The table below lists the basal-plane thermal expansion coefficient at 300 K and elastic constant C44 of 8 crystals of space group P-3m1 that contain carbon, as calculated with PET-OMAD-S in UPET 0.3.1.

| crystal | basal-plane thermal expansion coefficient at 300 K (×10⁻⁶/K) | C44 (GPa) |
|---|---|---|
| Cs2PdC2 | 41.1 | 3.03 |
| Cs2PtC2 | 42.4 | 3.27 |
| HfMoC2 | 12.1 | 147.91 |
| TaNbC2 | 8.8 | 155.13 |
| ZrHf2C3 | 6.2 | 178.93 |
| Hf2TaC3 | 6.0 | 207.50 |
| TaMoC2 | 8.2 | 223.65 |
| VMoC2 | 7.9 | 233.77 |

Of all the entries, VMoC2 shows the highest elastic constant C44 (233.77 GPa) and Cs2PdC2 the lowest (3.03 GPa). As a rule, those crystals whose elastic constant C44 is higher have a basal-plane thermal expansion coefficient at 300 K that is smaller. An exception is TaMoC2 compared with ZrHf2C3. Its elastic constant C44 is higher: 223.65 GPa versus 178.93 GPa. Its basal-plane thermal expansion coefficient at 300 K is larger: 8.2 ×10⁻⁶/K versus 6.2 ×10⁻⁶/K. A further counterexample is provided by VMoC2 and Hf2TaC3. Although the elastic constant C44 of VMoC2 is higher (233.77 GPa against 207.50 GPa), its basal-plane thermal expansion coefficient at 300 K is larger, at 7.9 ×10⁻⁶/K as opposed to 6.0 ×10⁻⁶/K for Hf2TaC3. For the 3 crystals that contain molybdenum, the elastic constant C44 averages 201.78 GPa. The other crystals have a mean value of 109.57 GPa.